### Calculated effective electron mass, density, volume per atom and band gap across crystals of space group Cmmm that contain oxygen

Listed below are 10 crystals of space group Cmmm that contain oxygen with their effective electron mass, density, volume per atom and band gap, all calculated with PBE in CP2K.

| crystal | electron mass (mₑ) | density (g/cm³) | volume per atom (Å³) | band gap (eV) |
|---|---|---|---|---|
| LiTa2AgO6 | 0.43 | 8.0 | 11.9 | 1.8 |
| HfGe2SnO8 | 0.25 | 7.0 | 11.3 | 1.3 |
| KLiTa2O6 | 0.41 | 6.7 | 12.5 | 2.2 |
| Nb2WO8 | 0.36 | 6.2 | 12.1 | 1.1 |
| Sr3Zr2HfO9 | 0.50 | 5.9 | 14.5 | 3.4 |
| ZrGe2SnO8 | 0.26 | 5.8 | 11.5 | 1.2 |
| TiGe2SnO8 | 0.79 | 5.6 | 10.9 | 1.4 |
| ZrTeO4 | 0.43 | 5.5 | 14.2 | 1.3 |
| ZnGeO2 | 0.38 | 4.5 | 15.6 | 0.7 |
| Sr2Cl2O | 0.52 | 3.5 | 24.9 | 3.5 |

In general, a larger band gap goes with a larger effective electron mass in this table. HfGe2SnO8 and ZnGeO2 run against this tendency: HfGe2SnO8 has the larger band gap of the two (1.3 eV against 0.7 eV), yet its effective electron mass is smaller (0.25 mₑ against 0.38 mₑ). For TiGe2SnO8 0.79 mₑ, ZrGe2SnO8 0.26 mₑ, HfGe2SnO8 0.25 mₑ, where one element moves down its group, the effective electron mass goes down at every step. At 0.79 mₑ, the effective electron mass of TiGe2SnO8 is the largest listed. HfGe2SnO8 sits at the other end with 0.25 mₑ.